Below are band gaps of 10 crystals that contain chlorine, calculated with PBEsol using VASP 6.6.1. The crystal structures were relaxed beforehand with PBE. The mean atomic mass follows directly from each formula and is not a result of the calculations.

```
crystal       structure  mean atomic mass (u)  band gap (eV)
Rb2ClF             Pma2                  56.3          4.620
Y2BrClO2           P4mm                  54.2          4.596
CsPbBrCl2        P4/mmm                  98.2          1.751
LiGaAsCl     I2_12_12_1                  46.8          1.089
AgCl          rock salt                  71.7          0.742
CsSnBrCl2        P4/mmm                  80.5          0.574
K2FeCuCl6        P4/mmm                  41.0          0.000
Ga3Ni3P4Cl4        Imm2                  46.5          0.000
CuAgCl2          P4/mmm                  60.6          0.000
Hg2SbCl             R3m                 139.6          0.000
```

In this table, band gap and mean atomic mass show no clear relation.